### Point defects in crystals that contain carbon: defect formation energy and maximum shift of a host atom

The table below lists the defect formation energy and maximum shift of a host atom of 10 point defects in crystals that contain carbon, which we calculate with PET-MAD-S 1.6 in UPET.

```
crystal    crystal structure                                              defect  defect formation energy (eV)  max. shift of a host atom (Å)
SiC                       Cm                    C interstitial, cell of 25 atoms                         3.356                          0.722
WSiC2                   P3m1  C vacancy (next to 1 Si and 3 W), cell of 31 atoms                         0.612                          0.200
Nb2AlC              P6_3/mmc                  Al-on-C antisite, cell of 32 atoms                         6.143                          0.178
TaC                     P3m1           C vacancy (site 1 of 5), cell of 29 atoms                         2.122                          0.169
HfNbCN                   R3m                        Nb vacancy, cell of 27 atoms                         3.255                          0.130
Ge5C                    P3m1                   He interstitial, cell of 25 atoms                         0.891                          0.075
Zr2Hf2CN3               R-3m                 Hf-on-Zr antisite, cell of 32 atoms                         0.030                          0.035
ZrTaCN                  P3m1                   C-on-N antisite, cell of 36 atoms                         1.876                          0.029
TaNb3C4                Pm-3m                 Nb-on-Ta antisite, cell of 32 atoms                         0.139                          0.022
TaNbC2                 P-6m2                 Nb-on-Ta antisite, cell of 32 atoms                         0.141                          0.013
```

The Al-on-C antisite in Nb2AlC shows the highest defect formation energy in the table, at 6.143 eV, while the Hf-on-Zr antisite in Zr2Hf2CN3 has the lowest, at 0.030 eV. In most cases, a higher defect formation energy goes together with a larger maximum shift of a host atom. The tendency does not hold for the Nb vacancy in HfNbCN and the C vacancy in WSiC2. With 3.255 eV against 0.612 eV, the Nb vacancy in HfNbCN has the higher defect formation energy, yet its maximum shift of a host atom (0.130 Å) is smaller than that of the C vacancy in WSiC2 (0.200 Å).